Here we compare 15 point defects in crystals that contain oxygen in terms of their change in volume per atom and maximum atomic spin moment. The values were computed with LAK, using VASP.

| crystal | crystal structure | defect | change in volume (%) | max. spin moment of an atom (μB) |
|---|---|---|---|---|
| Ta2O5 | Cmmm | 20% P | 16.9 | 0.388 |
| Li2ZrTeO6 | R3 | 25% Pb | 11.4 | 0.191 |
| BaTiO3 | Pmm2 | 16.7% C, +1.5% biaxial strain in the (100) plane | 4.6 | 0.807 |
| LuBO3 | R-3c | 25% Zn | 4.3 | 0.280 |
| Sc2O3 | R-3c | 25% Sn | 4.2 | 0.349 |
| SiO2 | P3_221 | 11.1% Ga | 3.4 | 0.202 |
| Mg2SiO4 | spinel | 25% Ga | 3.4 | 0.154 |
| BaHf2PbO6 | Pmm2 | 16.7% N | 2.9 | 0.590 |
| LiTaO3 | R3c | 25% Hf | 2.2 | 0.272 |
| Ba2HfRuO6 | Fm-3m | 16.7% N | 2.1 | 1.742 |
| KLaTi2O6 | P4/mmm | 16.7% N | 1.9 | 0.577 |
| Sr3Ti2O7 | I4/mmm | 14.3% N | 1.5 | 0.583 |
| MgAl2O4 | R3m | N-doped, cell of 28 atoms | 1.0 | 0.535 |
| WMoO6 | P4/n | N-doped, cell of 32 atoms | 0.6 | 0.500 |
| In2CdO4 | spinel | 25% Mg | -3.8 | 0.130 |

Knowing the maximum atomic spin moment of a crystal here tells us little about its change in volume per atom, since the two do not appear to be related in any clear way. In this set, no crystal exceeds Ta2O5 with 20% P in change in volume per atom (16.9 %), and none falls below In2CdO4 with 25% Mg (-3.8 %).